All values in the table were calculated with PET-OMat-S using UPET. They cover the change in volume per atom, distance to the site's neighbours and substitution energy of 9 point defects in crystals that contain indium.

| crystal | crystal structure | defect | change in volume (%) | mean distance to neighbours (Å) | substitution energy (eV) |
|---|---|---|---|---|---|
| In2AsP | Pmn2_1 | Se-doped, cell of 32 atoms | 0.628 | 2.77 | −0.508 |
| Al5In2As4P3 | R3m | S-doped, cell of 42 atoms | −0.171 | 2.57 | −0.244 |
| In3Sb2As | Imm2 | Te-doped, cell of 30 atoms | 2.292 | 2.98 | −0.234 |
| In2SbP | P3m1 | Ge-doped, +0.5% biaxial strain in the (0001) plane, cell of 36 atoms | −0.306 | 2.63 | 0.398 |
| Ga2InBP4 | P3m1 | Cd-doped, cell of 32 atoms | −0.733 | 2.50 | 0.501 |
| Ga4In3P7 | Cm | Sn-doped, cell of 28 atoms | 0.266 | 2.55 | 0.630 |
| Ga5In2P7 | Imm2 | Cd-doped, cell of 28 atoms | −0.126 | 2.54 | 0.699 |
| InB2AsP2 | I-4m2 | C-doped, cell of 30 atoms | −3.368 | 1.64 | 1.334 |
| Al3Ga2InN6 | P1 | Mn-doped, cell of 36 atoms | 0.760 | 2.01 | 3.379 |

Substitution energy and distance to the site's neighbours mostly move in opposite directions in this set. Compare Te-doped In3Sb2As and Se-doped In2AsP: substitution energy −0.234 eV and −0.508 eV, distance to the site's neighbours 2.98 Å and 2.77 Å. Despite the higher substitution energy, Te-doped In3Sb2As has the larger distance to the site's neighbours. The energies refer to neutral defects and to atoms taken from or given to the pure elements.